**Data brief: elastic constant C11 and density of crystals of three elements**

Using the unnamed code, HSE06 calculations were carried out for 15 crystals of three elements. The table holds their calculated elastic constant C11 and density.

```
crystal,structure,C11 (GPa),density (g/cm³)
TaW2Mo,Heusler,500,16.554
Al2W3Mo3,R32,449,12.295
Ta2Al3Ir,P6_3/mmc,340,11.560
MgWN2,P6_3/mmc,648,10.229
HfMoSi,P-62m,309,10.226
VRuGe,P-6m2,411,9.060
InNi4Ge3,Im-3m,174,8.945
TiNbMo2,F-43m,333,8.635
La2CuAu,P4/mmm,97,8.560
Al3Co4Si,R3,350,6.325
Cd2SeO,P-4m2,113,6.193
LaAgO2,R-3m,154,5.957
Mg2Cd3Te5,I-4m2,62,4.901
Sr4CaO5,I4/m,181,4.747
ScAgS2,P3m1,113,4.286
```

The highest elastic constant C11 in the table belonged to MgWN2 (648 GPa), the lowest to Mg2Cd3Te5 (62 GPa). The density mostly rose with the elastic constant C11 across the table. Against this, Sr4CaO5 had a higher elastic constant C11 than La2CuAu (181 GPa and 97 GPa), while its density was lower (4.747 g/cm³ and 8.560 g/cm³). The 3 crystals that contain tungsten had a mean elastic constant C11 of 532 GPa. The others had a mean of 220 GPa.